**Crystals that contain vanadium: computed formation energy, Young's modulus, volume per atom and longitudinal speed of sound**

This table lists the formation energy, Young's modulus, volume per atom and longitudinal speed of sound of 17 crystals that contain vanadium. All values were calculated with SevenNet-0 in SevenNet 0.13.0.

| crystal | structure | formation energy (eV/atom) | Young's modulus (GPa) | volume per atom (Å³) | longitudinal speed of sound (km/s) |
|---|---|---|---|---|---|
| VWN2 | P-3m1 | -0.7205 | 364.75 | 9.507 | 7.0 |
| V2W3C5 | P-6m2 | -0.2210 | 313.59 | 10.052 | 6.3 |
| VCrB2 | Cm | -0.7522 | 273.71 | 8.740 | 8.5 |
| HfVB2 | P4/mmm | -0.0956 | 249.71 | 12.296 | 6.3 |
| ZrVN2 | Pmmm | -1.2360 | 198.92 | 10.816 | 7.9 |
| VW3Si8 | Immm | -0.4218 | 184.09 | 13.495 | 6.0 |
| TaVSi4 | C2/m | -0.3854 | 171.94 | 13.893 | 6.3 |
| TiVSi4 | F222 | -0.5320 | 158.69 | 13.489 | 7.5 |
| TiV2CN2 | P-6m2 | -0.8933 | 122.98 | 9.466 | 7.6 |
| Nb5VPt2 | P-4m2 | -0.3536 | 110.08 | 17.139 | 4.8 |
| V4FeS8 | F-43m | -0.8460 | 87.68 | 17.006 | 5.5 |
| Ti2V2Mn2FeCo | P4mm | -0.3342 | 86.47 | 12.390 | 6.0 |
| VMnAs2 | P-3m1 | -0.3514 | 73.52 | 16.129 | 4.3 |
| VSn3TeS7 | R3m | -0.4609 | 36.72 | 24.226 | 3.4 |
| V4Fe4BiSb3 | P-43m | -0.0146 | 33.23 | 16.740 | 3.9 |
| Lu2VAsS8 | I-4m2 | -0.9059 | 29.81 | 24.029 | 3.6 |
| V4GaTe8 | F-43m | -0.3536 | 26.24 | 27.454 | 2.2 |

- Compare the longitudinal speed of sound with the Young's modulus. On the whole, a higher longitudinal speed of sound comes with a higher Young's modulus.
- Compare TiV2CN2 with V2W3C5. The longitudinal speed of sound is 7.6 km/s for TiV2CN2 and 6.3 km/s for V2W3C5. By the tendency, you would expect the opposite of what we find: the Young's modulus of TiV2CN2 is lower, 122.98 GPa against 313.59 GPa.
- Among the crystals that contain tungsten, 3 in all, the mean Young's modulus is 287.48 GPa. Among the others it is 118.55 GPa.

Some of these crystals exist only on paper. Calculations of this kind cannot show which of them can be made.